Here you find 10 films that contain oxygen with their mean nearest-neighbour distance and surface energy, each calculated with PET-OMat-S in UPET.

```
crystal        crystal structure    film  mean nearest-neighbour distance (Å)  surface energy (J/m²)
GeO2(0001)                P3_221   5.7 Å                                1.712                    1.5
SiGeO4(100)                 Cmmm   6.1 Å                                1.756                    0.8
Ti2O3(0001)                 R-3c   4.7 Å                                1.874                    1.1
KBrO3(11-20)                 R3m   6.0 Å                                1.899                    0.1
HfVO4(010)                    Pc  14.8 Å                                1.910                    1.4
LaAlO3(11-20)               R-3c  10.7 Å                                1.985                    1.2
HfSnO4(110)               I4_1md   7.3 Å                                2.018                    1.2
InMoO4(010)                 Cmmm   6.8 Å                                2.018                    0.5
ZrO2(010)                 P2_1/c  10.5 Å                                2.049                    2.2
Ag2O(111)                  Pn-3m  10.9 Å                                2.078                    0.5
```

In this table the surface energy does not follow the mean nearest-neighbour distance in any clear way. KBrO3(11-20) and HfVO4(010) have nearly the same mean nearest-neighbour distance (1.899 Å and 1.910 Å) but clearly different surface energies: 0.1 J/m² and 1.4 J/m². Ag2O(111) has the largest mean nearest-neighbour distance in the table, 2.078 Å, and GeO2(0001) has the smallest, 1.712 Å.